Runs with r2SCAN in VASP give the maximum atomic spin moments of 7 crystals that contain oxygen shown below. These calculations use structures relaxed earlier with PBE+U. The calculations do not produce the mean atomic mass. The formula determines it.

| crystal | structure | mean atomic mass (u) | max. spin moment of an atom (μB) |
|---|---|---|---|
| BaHfCo2O6 | R-3c | 52.97 | 2.90 |
| BaLaCr2O6 | Pmn2_1 | 47.62 | 2.44 |
| MgTi4Co3O12 | Im-3 | 29.23 | 2.65 |
| CaLiVO4 | Cmcm | 23.14 | 0.00 |
| Ni2P3O10 | P2_1/m | 24.69 | 1.84 |
| LuFeRe2O8 | P2/c | 60.94 | 3.79 |
| K2Ni3Se4O12 | C2/m | 36.29 | 1.69 |

The maximum atomic spin moment ranges from 0.00 μB for CaLiVO4 to 3.79 μB for LuFeRe2O8. A larger maximum atomic spin moment mostly goes with a higher mean atomic mass. Not every pair follows the rule. The maximum atomic spin moment of MgTi4Co3O12 is larger than that of BaLaCr2O6, 2.65 μB against 2.44 μB, yet its mean atomic mass, 29.23 u, is lower than that of BaLaCr2O6, 47.62 u.